For 12 films with (010) faces, the table gives the electron affinity, minimum direct gap, mean nearest-neighbour distance and surface energy as calculated in VASP at the r2SCAN level.

<table>
<tr><th>crystal</th><th>crystal structure</th><th>film</th><th>electron affinity (eV)</th><th>minimum direct gap (eV)</th><th>mean nearest-neighbour distance (Å)</th><th>surface energy (J/m²)</th></tr>
<tr><td>MgZn2Se3(010)</td><td>Imm2</td><td>18.3 Å</td><td>3.87</td><td>2.48</td><td>2.446</td><td>0.420</td></tr>
<tr><td>Ta2O5(010)</td><td>Cmmm</td><td>13.1 Å</td><td>4.49</td><td>2.44</td><td>1.931</td><td>0.793</td></tr>
<tr><td>Cu2SnS3(010)</td><td>Cc</td><td>5.8 Å</td><td>4.86</td><td>0.56</td><td>2.283</td><td>0.497</td></tr>
<tr><td>InCuSeS(010)</td><td>Cc</td><td>11.9 Å</td><td>4.35</td><td>0.78</td><td>2.351</td><td>0.449</td></tr>
<tr><td>PbF2(010)</td><td>Pnma</td><td>9.6 Å</td><td>1.60</td><td>4.78</td><td>2.378</td><td>0.386</td></tr>
<tr><td>Ga3InAs2P2(010)</td><td>Cm</td><td>8.0 Å</td><td>3.94</td><td>1.82</td><td>2.385</td><td>0.730</td></tr>
<tr><td>Al5SbAs3P(010)</td><td>Cm</td><td>6.1 Å</td><td>4.99</td><td>0.64</td><td>2.424</td><td>0.869</td></tr>
<tr><td>Al2AsN(010)</td><td>Cm</td><td>3.6 Å</td><td>3.06</td><td>2.77</td><td>1.945</td><td>0.370</td></tr>
<tr><td>In3SbP2(010)</td><td>Imm2</td><td>12.9 Å</td><td>4.03</td><td>0.76</td><td>2.592</td><td>0.701</td></tr>
<tr><td>Al4SbAs3(010)</td><td>Cm</td><td>6.2 Å</td><td>4.97</td><td>0.51</td><td>2.466</td><td>0.812</td></tr>
<tr><td>Sc4AlN5(010)</td><td>Immm</td><td>6.7 Å</td><td>2.94</td><td>0.86</td><td>2.160</td><td>1.288</td></tr>
<tr><td>YScInN3(010)</td><td>Imm2</td><td>7.0 Å</td><td>2.35</td><td>1.82</td><td>2.293</td><td>1.098</td></tr>
</table>

The electron affinity and the minimum direct gap tend to move in opposite directions: a larger electron affinity usually comes with a smaller minimum direct gap. The tendency does not hold for Ta2O5(010) and Sc4AlN5(010). Although Ta2O5(010) has a larger electron affinity (4.49 eV against 2.94 eV), its minimum direct gap of 2.44 eV is larger than the 0.86 eV of Sc4AlN5(010).